### Calculated elastic constant C13 and elastic constant C11 for crystals that contain carbon

For 9 crystals that contain carbon, the elastic constant C13 and elastic constant C11 given here were computed at the PET-OMat-S level using UPET. Of the quantities listed, the mean atomic mass is the one determined by the formula and not by the calculations.

| crystal | structure | C13 (GPa) | mean atomic mass (u) | C11 (GPa) |
|---|---|---|---|---|
| Cr2Mo2CN3 | P3m1 | 185 | 44 | 529 |
| TaW2MoCN3 | P3m1 | 181 | 87 | 618 |
| NbW2C2N | P3m1 | 161 | 83 | 656 |
| Ta4Nb2C3N3 | P-62m | 150 | 82 | 547 |
| ZrTaCN | P4/mmm | 124 | 75 | 490 |
| Ti6CrAlC4 | P-6m2 | 102 | 35 | 337 |
| Ti2SiC | R-3m | 88 | 34 | 281 |
| Si3GeSnC3 | P3m1 | 77 | 39 | 220 |
| LaZn3C2 | P6/mmm | 56 | 60 | 175 |

Taken as a whole, the entries with a higher elastic constant C13 also show a higher elastic constant C11 in most cases. One departure concerns Cr2Mo2CN3 and NbW2C2N. The elastic constant C13 is 185 GPa for Cr2Mo2CN3 and 161 GPa for NbW2C2N, while the elastic constant C11 is 529 GPa and 656 GPa respectively, so the elastic constant C11 of Cr2Mo2CN3 is lower despite the higher elastic constant C13. A mean elastic constant C11 of 568 GPa is found for the 5 crystals that contain nitrogen, against 253 GPa for all other entries.